Calculated density and mean nearest-neighbour distance of crystals that contain copper

Consider the 10 crystals that contain copper in the table below, whose density and mean nearest-neighbour distance have been obtained from r2SCAN+rVV10 calculations run in the unnamed plane-wave code.

```
crystal	density (g/cm³)	mean nearest-neighbour distance (Å)
AlCuPt2 (I4/mmm)	14.64	2.629
AlCuPd2 (I4/mmm)	9.37	2.610
InCu5 (P-62m)	9.32	2.571
AlCuRu2 (Heusler)	9.44	2.557
InCuSe2 (I-42d)	5.77	2.458
CuSn3O4 (Amm2)	5.92	2.052
Cu2O (Cmcm)	6.20	1.854
Cu2O (P4_32_12)	6.37	1.852
Cu2O (Pn-3m)	6.28	1.831
Cu2O (Fd-3m)	3.27	1.807
```

If we order the crystals by mean nearest-neighbour distance, the density mostly increases along the list, so a larger mean nearest-neighbour distance tends to come with a higher density. A case that runs against it is InCuSe2, whose mean nearest-neighbour distance of 2.458 Å exceeds the 1.852 Å of Cu2O (P4_32_12), while its density of 5.77 g/cm³ is lower than the value for Cu2O (P4_32_12), 6.37 g/cm³. The density is highest for AlCuPt2, at 14.64 g/cm³, and lowest for Cu2O (Fd-3m), at 3.27 g/cm³. Averaging the density over the 3 crystals that contain aluminium gives 11.15 g/cm³, compared with 6.16 g/cm³ for the rest. Although the mean nearest-neighbour distance of AlCuPt2 (2.629 Å) is close to that of AlCuPd2 (2.610 Å), the two crystals differ clearly in density, with 14.64 g/cm³ and 9.37 g/cm³.